Listed here are the distance to the site's neighbours and change in volume per atom of 9 point defects in crystals that contain tin, as obtained from PET-OMAD-S calculations run in UPET 0.3.1.

| crystal | crystal structure | defect | mean distance to neighbours (Å) | change in volume (%) |
|---|---|---|---|---|
| Sn3TeSe2 | P-3m1 | Cl-doped, cell of 24 atoms | 3.12 | -0.403 |
| GeSnPb2 | R3m | 14.3% Sb | 2.97 | 1.864 |
| Sn | I4_1/amd | 6.25% Al | 2.93 | -2.056 |
| AlCu3Ag3Sn | Pm | Zn-doped, cell of 32 atoms | 2.82 | 0.676 |
| Cd2SnSeS2 | I4mm | Ga-doped, cell of 30 atoms | 2.57 | -1.736 |
| SnPb2S3 | P2_1/m | Al-doped, cell of 24 atoms | 2.49 | -2.465 |
| SiGe4SnN8 | Pm | 12.5% S | 2.32 | 8.218 |
| Ca3Hf3Sn2C2 | P-4m2 | 16.7% Ta | 2.24 | -1.539 |
| AlCuSn2O6 | R3 | Ga-doped, cell of 40 atoms | 2.01 | 0.926 |

The distance to the site's neighbours ranges from 2.01 Å for Ga-doped AlCuSn2O6 to 3.12 Å for Cl-doped Sn3TeSe2. The change in volume per atom does not follow the distance to the site's neighbours in any clear way here.